**Computed elastic constant C44 and volume per atom for crystals of space group R3m that contain sulfur**

For 11 crystals of space group R3m that contain sulfur, the elastic constant C44 and volume per atom were calculated with PET-OMat-S in UPET and are given below. The mean atomic mass follows directly from the composition and is not a calculated quantity.

| crystal | C44 (GPa) | mean atomic mass (u) | volume per atom (Å³) |
|---|---|---|---|
| MgCu4SeS4 | 8.8 | 48.57 | 19.26 |
| Mg2Cd3SeS4 | 15.4 | 59.31 | 25.65 |
| Sn4Te3S5 | 16.9 | 84.83 | 28.27 |
| Zn3Cd2SeS4 | 18.3 | 62.82 | 23.15 |
| Mg2Zn2CdS5 | 19.4 | 45.21 | 22.51 |
| Mg2Zn3SeS4 | 19.9 | 45.20 | 22.03 |
| BeCdSeS | 27.4 | 58.11 | 21.50 |
| Be3HgSe2S2 | 31.1 | 56.21 | 18.44 |
| Ga2CS | 36.9 | 45.88 | 16.45 |
| ZnBe3Se3S | 40.6 | 45.17 | 18.07 |
| Ni2SeS | 44.8 | 57.10 | 14.91 |

Crystals with a larger volume per atom tend to have a lower elastic constant C44. Compare Zn3Cd2SeS4 and MgCu4SeS4: volume per atom 23.15 Å³ and 19.26 Å³, elastic constant C44 18.3 GPa and 8.8 GPa. Despite the larger volume per atom, Zn3Cd2SeS4 has the higher elastic constant C44.